Results for Drude plasma energy, density and mean nearest-neighbour distance of crystals of two elements

For 14 crystals of two elements, the Drude plasma energy, density and mean nearest-neighbour distance were calculated with PBEsol in GPAW, and the results are collected in the following table.

```
crystal,Drude plasma energy (eV),density (g/cm³),mean nearest-neighbour distance (Å)
ZrTi (WC type),3.679,5.891,3.0006
SnAs (rock salt),8.942,6.919,2.8536
TaAl (P4/mmm),5.346,10.514,2.8064
AlAg (WC type),6.733,6.904,2.7645
TiRh3 (Cu3Au type),6.087,10.718,2.6931
PdRh2 (Immm),6.806,12.395,2.6797
NiRu (P4/mmm),7.536,11.124,2.5638
ScP2 (P6/mmm),7.617,3.664,2.5193
Cu2Pt (I4/mmm),7.073,14.070,2.5175
LuB2 (P6/mmm),5.914,9.996,2.1041
NbB2 (P6/mmm),8.519,6.994,1.9991
NbC2 (P6/mmm),10.300,7.445,1.9923
OsB2 (Pmmn),4.562,12.985,1.9337
CrB2 (P6/mmm),5.567,5.492,1.8874
```

Among the crystals listed, NbC2 has the highest Drude plasma energy, at 10.300 eV, whereas the lowest Drude plasma energy, 3.679 eV, belongs to ZrTi. When the entries are compared, no systematic connection is found between the Drude plasma energy and the mean nearest-neighbour distance.